# A table of change in volume per atom, maximum gap near the Fermi level and substitution energy for point defects in crystals that contain aluminium

Listed in the table are the change in volume per atom, maximum gap near the Fermi level and substitution energy of 10 point defects in crystals that contain aluminium, computed with HSE06 using the unnamed code.

| crystal | crystal structure | defect | change in volume (%) | max. gap near the Fermi level (eV) | substitution energy (eV) |
|---|---|---|---|---|---|
| Zn2AlCuTe4 | I-42m | Pb-doped, cell of 40 atoms | 2.08 | 1.06 | 1.74 |
| Al4C3 | R-3m | In-doped, cell of 63 atoms | 1.17 | 2.21 | 2.33 |
| Al4Bi2O9 | Pbam | Ti-doped, cell of 30 atoms | -0.86 | 2.55 | -3.49 |
| MgAl2O4 | Cmcm | Ni-doped, cell of 70 atoms | 0.18 | 2.71 | 5.25 |
| AlN | wurtzite | Sb-doped, cell of 72 atoms | 1.62 | 3.14 | 7.26 |
| TiAl2O5 | Cmcm | Se-doped, cell of 48 atoms | 5.45 | 3.42 | 5.74 |
| CaAl2O4 | P2_1/m | Sn-doped, cell of 28 atoms | 5.61 | 3.64 | 6.87 |
| LaAlO3 | R-3c | As-doped, cell of 40 atoms | 3.58 | 3.69 | 7.92 |
| BaAl2Se2S2 | Cccm | O-doped, cell of 28 atoms | -2.04 | 4.23 | -1.86 |
| ZnAl2O4 | spinel | Co-doped, cell of 28 atoms | 0.14 | 4.87 | 0.03 |

The substitution energy follows the change in volume per atom fairly well here. In most pairs of crystals, the one with the larger change in volume per atom also has the higher substitution energy. Pb-doped Zn2AlCuTe4 and Ni-doped MgAl2O4 are an example that does not fit. Although the change in volume per atom of Pb-doped Zn2AlCuTe4 is larger (2.08 %, versus 0.18 % for Ni-doped MgAl2O4), its substitution energy is lower (1.74 eV, versus 5.25 eV). Comparing Se-doped TiAl2O5 with Sb-doped AlN gives another counterexample. The change in volume per atom of Se-doped TiAl2O5, at 5.45 %, is larger than the 1.62 % of Sb-doped AlN, whereas its substitution energy, at 5.74 eV, is lower than the 7.26 eV found for Sb-doped AlN. Of all the crystals in the table, Sn-doped CaAl2O4 has the largest change in volume per atom, at 5.61 %, and O-doped BaAl2Se2S2 the smallest change in volume per atom, at -2.04 %.

The defect energies in this report are for neutral defects, with atoms exchanged with the pure elements.